Computed change in volume per atom and distance to the site's neighbours for point defects in crystals that contain zinc

All values in the table were calculated with r2SCAN in the unnamed plane-wave code and give the change in volume per atom and distance to the site's neighbours of 17 point defects in crystals that contain zinc.

| crystal | crystal structure | defect | change in volume (%) | mean distance to neighbours (Å) |
|---|---|---|---|---|
| Zn3Al2Se6 | R3 | Bi-doped, cell of 44 atoms | 1.58 | 2.66 |
| MgZnCdTe3 | P3m1 | Sb-doped, cell of 36 atoms | -0.27 | 2.76 |
| ZnO | wurtzite | 12.5% Te | 7.06 | 2.28 |
| ZnCd5Te5S | P3m1 | Cu-doped, cell of 36 atoms | -1.93 | 2.51 |
| ZnTe | zinc blende | 12.5% Cl | -0.54 | 2.63 |
| ZnAg2SiS4 | Pc | O-doped, cell of 32 atoms | -1.58 | 2.29 |
| Zn2BiSbO6 | R-3 | N-doped, cell of 30 atoms | -1.40 | 2.00 |
| ZnGeN2 | P3m1 | Sb-doped, cell of 36 atoms | 2.62 | 2.13 |
| ScZnAlO4 | R3m | Li-doped, −3% biaxial strain in the (0001) plane, cell of 28 atoms | -0.47 | 1.95 |
| La2Zn2SbAsO2 | P4mm | 25% Ga | 1.38 | 2.83 |
| Mg2Zn3S5 | R3m | As-doped, cell of 30 atoms | 1.28 | 2.52 |
| MgZnGe2O6 | R3 | F-doped, cell of 40 atoms | 2.41 | 2.11 |
| ZnSnP2 | I-42d | Ge-doped, cell of 40 atoms | -1.23 | 2.36 |
| Th2Zn | I4/mcm | 12.5% Cd | 1.38 | 2.80 |
| ZnCdHg4Se6 | Cm | 4.17% P | -0.79 | 2.42 |
| ZnAg2I4 | Pmn2_1 | Ga-doped, cell of 28 atoms | 0.92 | 2.82 |
| ZnWO4 | P2/c | 6.25% N | 0.70 | 2.05 |

The change in volume per atom and the distance to the site's neighbours show no clear relation in this table. The mean distance to the site's neighbours is 2.20 Å for the 6 crystals that contain oxygen and 2.54 Å for the others.